Each of the 12 crystals of space group Cmmm that contain oxygen below appears with its lattice parameter c, mean nearest-neighbour distance and shear modulus, computed with PBE in CP2K 2026.2.

<table>
<tr><th>crystal</th><th>c (Å)</th><th>mean nearest-neighbour distance (Å)</th><th>shear modulus (GPa)</th></tr>
<tr><td>TaSbO4</td><td>3.215</td><td>2.038</td><td>58</td></tr>
<tr><td>NbWO4</td><td>2.798</td><td>1.997</td><td>116</td></tr>
<tr><td>ZrHfO4</td><td>3.254</td><td>2.090</td><td>99</td></tr>
<tr><td>TiWO4</td><td>2.872</td><td>1.982</td><td>104</td></tr>
<tr><td>HfNbO4</td><td>3.122</td><td>2.065</td><td>93</td></tr>
<tr><td>W2MoO9</td><td>3.815</td><td>1.906</td><td>111</td></tr>
<tr><td>BaCa2Ti3O9</td><td>3.940</td><td>2.112</td><td>81</td></tr>
<tr><td>MoSiO4</td><td>2.719</td><td>1.827</td><td>155</td></tr>
<tr><td>NbBiO4</td><td>3.274</td><td>2.057</td><td>54</td></tr>
<tr><td>ScTaO4</td><td>3.127</td><td>1.999</td><td>95</td></tr>
<tr><td>ZrGeO4</td><td>3.114</td><td>1.976</td><td>101</td></tr>
<tr><td>LuTaO4</td><td>3.203</td><td>2.018</td><td>88</td></tr>
</table>

There is a tendency for the mean nearest-neighbour distance to be smaller where the shear modulus is higher. For ZrHfO4 and TaSbO4, the tendency is reversed. Although ZrHfO4 has the higher shear modulus (99 GPa against 58 GPa), its mean nearest-neighbour distance of 2.090 Å is larger than that of TaSbO4, 2.038 Å.